**Table: mean nearest-neighbour distance and density of crystals of two elements**

Entries: 17 crystals of two elements. Columns: mean nearest-neighbour distance and density, as calculated with PBE+rVV10L in VASP. The atomic mass column is taken from the formula and was not calculated.

```
crystal,mean nearest-neighbour distance (Å),mean atomic mass (u),density (g/cm³)
CrO3 (Ama2),1.627,25.00,2.7
BP (zinc blende),1.965,20.89,3.0
SiC (wurtzite),1.891,20.05,3.2
AlAs (zinc blende),2.475,50.95,3.6
GaP (zinc blende),2.374,50.35,4.1
Si2Pb (P3m1),2.526,87.79,5.6
VC (WC type),2.112,31.48,5.6
MoP (WC type),2.454,63.46,7.3
MoN (zinc blende),2.008,54.98,7.3
TiAg (P4/nmm),2.841,77.87,7.5
Nb2C (CdI2 type),2.194,65.94,7.8
MoN (I4/mmm),2.081,54.98,7.8
PbTe (rock salt),3.257,167.40,8.0
MnCo (P4/mmm),2.463,56.94,8.9
Mo3Si (Pm-3n),2.521,78.98,8.9
ZnPt3 (Cu3Au type),2.768,162.66,18.0
Ta2Re3 (R-3m),2.737,184.11,19.1
```

Crystals with a higher mean atomic mass mostly have a larger mean nearest-neighbour distance. Not every pair follows this. For Nb2C the mean atomic mass is 65.94 u, for AlAs it is 50.95 u, yet the mean nearest-neighbour distance of Nb2C, at 2.194 Å, is smaller than the 2.475 Å of AlAs. Of all entries, PbTe has the largest mean nearest-neighbour distance at 3.257 Å, while CrO3 has the smallest at 1.627 Å.